Runs with optB88-vdW in CP2K 2026.2 give the ionisation energy, electron affinity and minimum direct gap of 7 films with (10-10) faces shown below. A prior relaxation with PBEsol supplies the structures used here.

| crystal | crystal structure | film | ionisation energy (eV) | electron affinity (eV) | minimum direct gap (eV) |
|---|---|---|---|---|---|
| Al3GaB2N6(10-10) | – | 9 Å, B at the surface | 6.50 | 3.1 | 3.354 |
| SiGe(10-10) | wurtzite | 16.9 Å, H-capped | 4.59 | 3.8 | 0.815 |
| GaAs(10-10) | wurtzite | 3.5 Å | 5.39 | 3.7 | 1.811 |
| Cd3Se2S(10-10) | P-3m1 | 6.8 Å | 4.42 | 4.0 | 0.455 |
| Al3GaIn2N6(10-10) | – | 9 Å, In at the surface | 5.41 | 4.2 | 1.224 |
| AlInO3(10-10) | P6_3/mmc | 11.3 Å | 5.91 | 4.6 | 1.448 |
| ScGaN2(10-10) | R-3m | 5.4 Å | 3.86 | 2.9 | 0.927 |

Of all entries, Cd3Se2S(10-10) shows the smallest minimum direct gap, 0.455 eV, and Al3GaB2N6(10-10) the largest minimum direct gap, 3.354 eV. As a rule, where the minimum direct gap is larger, the ionisation energy is higher too. Compare GaAs(10-10) with Al3GaIn2N6(10-10): the minimum direct gap of GaAs(10-10) is larger at 1.811 eV (against 1.224 eV), but its ionisation energy of 5.39 eV is lower than the 5.41 eV of Al3GaIn2N6(10-10). The mean minimum direct gap is 2.009 eV for the 3 crystals that contain aluminium and 1.002 eV for all others.